## Young's modulus, formation energy and lattice parameter a for a set of crystals with the cubic perovskite structure

For 12 crystals with the cubic perovskite structure, the Young's modulus, formation energy and lattice parameter a were calculated with PBEsol in SIESTA and collected in the table below. Mean atomic masses were taken from the formulas, not from the calculations.

```json
[
  {"crystal": "CsTlI3", "Young's modulus (GPa)": 19, "mean atomic mass (u)": 143.60, "formation energy (eV/atom)": -1.268, "a (Å)": 6.0878},
  {"crystal": "KPbBr3", "Young's modulus (GPa)": 21, "mean atomic mass (u)": 97.20, "formation energy (eV/atom)": -1.397, "a (Å)": 5.8746},
  {"crystal": "CsCdCl3", "Young's modulus (GPa)": 48, "mean atomic mass (u)": 70.33, "formation energy (eV/atom)": -1.789, "a (Å)": 5.1737},
  {"crystal": "NaAgF3", "Young's modulus (GPa)": 42, "mean atomic mass (u)": 37.57, "formation energy (eV/atom)": -1.729, "a (Å)": 4.2945},
  {"crystal": "BaZrO3", "Young's modulus (GPa)": 247, "mean atomic mass (u)": 55.31, "formation energy (eV/atom)": -3.602, "a (Å)": 4.1878},
  {"crystal": "SrZrO3", "Young's modulus (GPa)": 250, "mean atomic mass (u)": 45.37, "formation energy (eV/atom)": -3.438, "a (Å)": 4.1337},
  {"crystal": "HfPbO3", "Young's modulus (GPa)": 248, "mean atomic mass (u)": 86.74, "formation energy (eV/atom)": -2.665, "a (Å)": 4.1177},
  {"crystal": "SrHfO3", "Young's modulus (GPa)": 268, "mean atomic mass (u)": 62.82, "formation energy (eV/atom)": -3.534, "a (Å)": 4.0991},
  {"crystal": "SrWO3", "Young's modulus (GPa)": 220, "mean atomic mass (u)": 63.89, "formation energy (eV/atom)": -2.567, "a (Å)": 3.9766},
  {"crystal": "CaWO3", "Young's modulus (GPa)": 155, "mean atomic mass (u)": 54.38, "formation energy (eV/atom)": -2.449, "a (Å)": 3.9398},
  {"crystal": "PbTiO3", "Young's modulus (GPa)": 259, "mean atomic mass (u)": 60.61, "formation energy (eV/atom)": -2.485, "a (Å)": 3.9310},
  {"crystal": "AgMoO3", "Young's modulus (GPa)": 197, "mean atomic mass (u)": 50.36, "formation energy (eV/atom)": -1.548, "a (Å)": 3.8752}
]
```

In most pairs of crystals, the one with the higher formation energy had the lower Young's modulus. PbTiO3 and BaZrO3 did not fit this. The formation energy of PbTiO3 was higher (-2.485 eV/atom against -3.602 eV/atom), but its Young's modulus, 259 GPa, was higher than the 247 GPa of BaZrO3. Although CaWO3 and PbTiO3 were close in formation energy, at -2.449 eV/atom and -2.485 eV/atom, their Young's moduli of 155 GPa and 259 GPa were clearly apart. The Young's modulus ranged from 19 GPa for CsTlI3 to 268 GPa for SrHfO3.